Longitudinal speed of sound, Young's modulus and formation energy for a set of crystals that contain oxygen

The table below lists the longitudinal speed of sound, Young's modulus and formation energy of 12 crystals that contain oxygen, all calculated with PBEsol+D3(BJ) in SIESTA 5.4.2.

| crystal | structure | longitudinal speed of sound (km/s) | Young's modulus (GPa) | formation energy (eV/atom) |
|---|---|---|---|---|
| SiO2 | rutile | 11.655 | 508 | -2.882 |
| MgO | rock salt | 9.946 | 334 | -2.953 |
| LuAl3O6 | R3 | 7.536 | 285 | -3.359 |
| AlInO3 | R3c | 7.140 | 266 | -2.516 |
| Ca2MgO3 | P-3m1 | 8.465 | 223 | -3.161 |
| ZnSnO3 | R32 | 6.138 | 165 | -1.646 |
| CdSnO3 | R32 | 5.570 | 138 | -1.512 |
| BaSrAgSbO6 | I-4 | 5.266 | 114 | -1.954 |
| Sr6SnPbO2 | Fm-3m | 4.485 | 106 | -1.787 |
| Ba2AgSbO6 | I4/m | 4.984 | 105 | -1.953 |
| SrBiSbO6 | P312 | 4.754 | 102 | -1.649 |
| Ca8Bi4SO | Cmmm | 4.209 | 80 | -1.567 |

Where the Young's modulus is higher, the longitudinal speed of sound is mostly higher too. Compared with Ca2MgO3, LuAl3O6 has the higher Young's modulus (285 GPa against 223 GPa). Even so, its longitudinal speed of sound is lower: 7.536 km/s against 8.465 km/s.

Averaged over the 3 crystals that contain strontium, the longitudinal speed of sound is 4.835 km/s. For the remaining crystals the mean is 7.294 km/s. SiO2 has the highest longitudinal speed of sound in the table, 11.655 km/s, and Ca8Bi4SO the lowest longitudinal speed of sound, 4.209 km/s.